## Mean nearest-neighbour distance and maximum atomic spin moment of crystals of space group C2

Using rev-vdW-DF2 in VASP 6.6.1, we computed the mean nearest-neighbour distance and maximum atomic spin moment of 14 crystals of space group C2. The table summarizes what came out.

```
crystal      mean nearest-neighbour distance (Å)  max. spin moment of an atom (μB)
MnH4SCl2O                                   1.53                              4.43
TiMnIr2Br12                                 2.50                              4.27
MnSnP2S6                                    2.19                              4.20
MnFeP2S6                                    2.14                              3.86
FeNiP2S6                                    2.12                              3.09
TiCrCl6                                     2.37                              2.99
CrNiAs2Se6                                  2.46                              2.38
AgMoP2Se6                                   2.34                              2.14
CuMoP2S6                                    2.13                              2.10
VAgP2Se6                                    2.33                              1.89
CoAs2PCl2                                   2.25                              1.57
NiGeP2Se6                                   2.33                              1.08
NiSnP2Se6                                   2.35                              1.01
NiSiP2Se6                                   2.31                              0.84
```

In this table, maximum atomic spin moment and mean nearest-neighbour distance show no clear relation to each other. A clean group trend appears in NiSiP2Se6 2.31 Å, NiGeP2Se6 2.33 Å, NiSnP2Se6 2.35 Å: as one element moves down its group, the mean nearest-neighbour distance rises step by step. The largest mean nearest-neighbour distance in the table belongs to TiMnIr2Br12, and the smallest mean nearest-neighbour distance belongs to MnH4SCl2O.